Here we have 16 aluminium vacancies in crystals that contain arsenic, and for each one the table lists the maximum shift of a host atom, outward shift of the neighbours and maximum gap near the Fermi level, which we calculated with PBE in VASP.

```
crystal     crystal structure                                                defect  max. shift of a host atom (Å)  mean outward shift of neighbours (Å)  max. gap near the Fermi level (eV)
Al2AsP                    R3m            Al vacancy (next to 4 P), cell of 31 atoms                          0.901                                  0.31                                1.06
Al8AsP7                  Pmm2            Al vacancy (site 5 of 6), cell of 31 atoms                          0.858                                  0.40                                0.98
Al3GaAs2P2               Pmm2            Al vacancy (site 2 of 3), cell of 31 atoms                          0.729                                  0.30                                1.08
AlInAsP                   R3m                          Al vacancy, cell of 27 atoms                          0.606                                 -0.11                                0.73
Al3SbAs2                 P3m1            Al vacancy (site 3 of 6), cell of 35 atoms                          0.584                                 -0.23                                0.29
Al6SbAs5                 P3m1            Al vacancy (site 4 of 6), cell of 35 atoms                          0.558                                 -0.25                                0.54
Al6Sb2As3P                 Cm            Al vacancy (site 2 of 6), cell of 35 atoms                          0.550                                 -0.22                                0.80
Al2SbAs                  P3m1  Al vacancy (next to 3 As and 1 Sb), cell of 35 atoms                          0.430                                 -0.16                                0.39
Al2In2AsP3                R3m   Al vacancy (next to 3 As and 1 P), cell of 31 atoms                          0.360                                  0.03                                0.58
AlGa3As3P                Amm2                          Al vacancy, cell of 31 atoms                          0.276                                 -0.24                                0.39
Al3Ga3AsP5                 Cm   Al vacancy (next to 1 As and 3 P), cell of 23 atoms                          0.257                                 -0.04                                1.21
Al5As4P                   R3m            Al vacancy (site 3 of 5), cell of 29 atoms                          0.178                                 -0.17                                0.81
GaAl3As4                   Pm            Al vacancy (site 3 of 6), cell of 31 atoms                          0.136                                 -0.05                                0.79
Al4SbAs3                 Amm2           Al vacancy (next to 4 As), cell of 31 atoms                          0.117                                 -0.10                                0.86
Al3As2P                  P3m1   Al vacancy (next to 3 As and 1 P), cell of 23 atoms                          0.101                                 -0.09                                1.08
Al3InAs4                P-4m2            Al vacancy (site 2 of 2), cell of 31 atoms                          0.097                                 -0.06                                0.83
```

- The maximum gap near the Fermi level spans from 0.29 eV for the Al vacancy in Al3SbAs2 up to 1.21 eV for the Al vacancy in Al3Ga3AsP5.
- If you sort by maximum gap near the Fermi level, you'll see that the outward shift of the neighbours mostly goes up along with it, so a larger maximum gap near the Fermi level tends to come with a larger outward shift of the neighbours.
- Against the trend, the Al vacancy in Al4SbAs3 has a larger maximum gap near the Fermi level than the Al vacancy in Al2In2AsP3, 0.86 eV against 0.58 eV, and an outward shift of the neighbours that is smaller, -0.10 Å against 0.03 Å.
- For the maximum gap near the Fermi level, the 5 crystals that contain antimony give a mean of 0.58 eV, and all the others a mean of 0.87 eV.